The table below lists maximum zone-centre phonon frequency without LO shift and mean nearest-neighbour distance for 15 crystals that contain hafnium, calculated with PBE in GPAW 26.7.0.

| crystal | structure | max. phonon at Γ, no LO shift (cm⁻¹) | mean nearest-neighbour distance (Å) |
|---|---|---|---|
| HfTiO4 | P-4m2 | 685.50 | 1.99 |
| HfTiPb2O6 | P4/mmm | 725.02 | 2.17 |
| HfB2 | P6/mmm | 800.77 | 2.05 |
| ZrHfSe4 | P-4m2 | 225.44 | 2.69 |
| HfSi2GeO8 | I-4m2 | 1038.04 | 1.72 |
| ZrHfO4 | P-4m2 | 642.17 | 2.08 |
| HfV | WC type | 198.11 | 2.87 |
| HfNbC2 | P4/mmm | 628.94 | 2.28 |
| HfSnO4 | P-4m2 | 669.08 | 2.05 |
| Hf3As2S3 | P-62m | 375.74 | 2.59 |
| Hf5SiN8 | F-43m | 835.36 | 2.02 |
| HfPbO3 | cubic perovskite | 560.32 | 2.26 |
| HfSn3O8 | Cmmm | 733.77 | 2.09 |
| ZrHfS4 | P-4m2 | 368.58 | 2.54 |
| HfOs | CsCl type | 151.21 | 2.82 |

Broadly, a higher maximum zone-centre phonon frequency without LO shift comes with a smaller mean nearest-neighbour distance in this table, although the pattern is not strict. For HfB2 and HfTiO4 the order is different: HfB2 has the higher maximum zone-centre phonon frequency without LO shift (800.77 cm⁻¹ versus 685.50 cm⁻¹), while its mean nearest-neighbour distance (2.05 Å) is larger than that of HfTiO4 (1.99 Å). HfSn3O8 likewise does not follow the pattern when set beside HfSnO4. With 733.77 cm⁻¹ against 669.08 cm⁻¹, its maximum zone-centre phonon frequency without LO shift is higher, while its mean nearest-neighbour distance is larger: 2.09 Å for HfSn3O8 and 2.05 Å for HfSnO4. Among the 7 crystals that contain oxygen, the mean maximum zone-centre phonon frequency without LO shift is 721.99 cm⁻¹, compared with 448.02 cm⁻¹ for the remaining ones.